Crystals that contain hydrogen, calculated band gap and mean nearest-neighbour distance

We calculated band gap and mean nearest-neighbour distance for 6 crystals that contain hydrogen with PW91, using ABINIT. The table gives the results.

| crystal | structure | band gap (eV) | mean nearest-neighbour distance (Å) |
|---|---|---|---|
| ZrH2 | I4/mmm | 0.000 | 2.086 |
| LiH | rock salt | 3.059 | 2.007 |
| NaLi3H4 | Pm-3m | 3.536 | 2.149 |
| Na3LiH4 | Pm-3m | 3.557 | 2.349 |
| NaLiH2 | P4/mmm | 3.765 | 2.252 |
| NaH | rock salt | 3.774 | 2.428 |

In most cases, the mean nearest-neighbour distance increases as the band gap does. LiH departs from this. Its band gap is larger than that of ZrH2 (3.059 eV against 0.000 eV), yet its mean nearest-neighbour distance is smaller (2.007 Å against 2.086 Å). The mean nearest-neighbour distance is largest for NaH, at 2.428 Å, and smallest for LiH, at 2.007 Å.

The band gaps here come from PW91, which usually gives smaller values than measurement.